### Band gaps in crystals that contain lithium

Calculations with r2SCAN in GPAW 26.7.0 provide the band gaps of the 10 crystals that contain lithium compiled below. Structural relaxation preceded the calculations and was carried out with PBEsol. The mean atomic mass follows from the formula alone and was not calculated.

```
crystal        structure  band gap (eV)  mean atomic mass (u)
LiAl               Fd-3m          0.000                 16.96
Li3As         Cu3Au type          0.000                 23.94
Li2PdC2            P-3m1          0.000                 28.86
LiScS2             P-6m2          1.270                 29.00
LiZnP       half-Heusler          1.560                 34.43
Li2TaNbO6           Amm2          3.916                 38.37
LiNbS2          P6_3/mmc          0.828                 40.99
LiAgCl2           P4/mmm          2.738                 46.43
Ca4Li2CdAg          R-3m          0.000                 49.31
LiBi              P4/mmm          0.000                107.96
```

The table reveals no consistent connection between band gap and mean atomic mass.